Calculated band gaps of crystals of space group P-6m2

Using PBE0@PBE in GPAW, I worked out the band gaps for 11 crystals of space group P-6m2, and these calculated values make up the table below. Prior to the calculations reported here, each structure was relaxed with r2SCAN. It should be said that the mean atomic mass is taken from the formula and is not an output of the calculations.

| crystal | band gap (eV) | mean atomic mass (u) |
|---|---|---|
| Mg2ZnO3 | 4.469 | 27 |
| Ca2ZnO3 | 3.669 | 32 |
| CsCa4AsO3 | 2.934 | 46 |
| RbCa4AsO3 | 2.844 | 41 |
| KCa4AsO3 | 2.771 | 36 |
| Y2BeP2S | 2.502 | 47 |
| Lu2BeP2S | 2.366 | 75 |
| NaCa4AsO3 | 2.308 | 34 |
| Ba2TlPCl2 | 2.014 | 97 |
| La2HfS2N2 | 1.769 | 78 |
| Ba2Li2CS | 1.726 | 55 |

The band gap ranges from 1.726 eV for Ba2Li2CS up to 4.469 eV for Mg2ZnO3. On the whole, crystals with a higher mean atomic mass have a smaller band gap, although the pattern is not perfect.

CsCa4AsO3 and NaCa4AsO3 are a case where the tendency fails, since CsCa4AsO3 has the higher mean atomic mass (46 u compared with 34 u) but a band gap that is larger (2.934 eV compared with 2.308 eV). Likewise, Ba2TlPCl2 has a higher mean atomic mass than Ba2Li2CS (97 u and 55 u respectively), but the band gap of Ba2TlPCl2 is larger, with 2.014 eV against 1.726 eV.

Calculations of this kind do not show whether all of these crystals can actually be made, and some of them exist only on paper.